Below are the mean nearest-neighbour distance and density of states near the Fermi level of 7 crystals that contain nitrogen, all calculated in the unnamed code at the r2SCAN+rVV10 level.

| crystal | structure | mean nearest-neighbour distance (Å) | DOS within 0.2 eV of the Fermi level (states/eV per atom) |
|---|---|---|---|
| Cr2N | P-31m | 1.90 | 1.0 |
| Mn6NiPtN2 | P4/mmm | 2.00 | 1.2 |
| Ti2VCN2 | P3m1 | 2.08 | 0.4 |
| RuW3CN3 | P3m1 | 2.10 | 0.6 |
| HfNbW2N4 | P3m1 | 2.16 | 0.5 |
| Hf2VCN2 | P3m1 | 2.17 | 0.4 |
| Zr2VCN2 | P3m1 | 2.20 | 0.4 |

Where the density of states near the Fermi level is higher, the mean nearest-neighbour distance tends to be smaller. Compare HfNbW2N4 and Ti2VCN2: the density of states near the Fermi level is 0.5 states/eV per atom against 0.4 states/eV per atom, so higher for HfNbW2N4, but the mean nearest-neighbour distance of HfNbW2N4, 2.16 Å, is larger than the 2.08 Å of Ti2VCN2. The 4 crystals that contain carbon have a mean density of states near the Fermi level of 0.5 states/eV per atom, the others one of 0.9 states/eV per atom.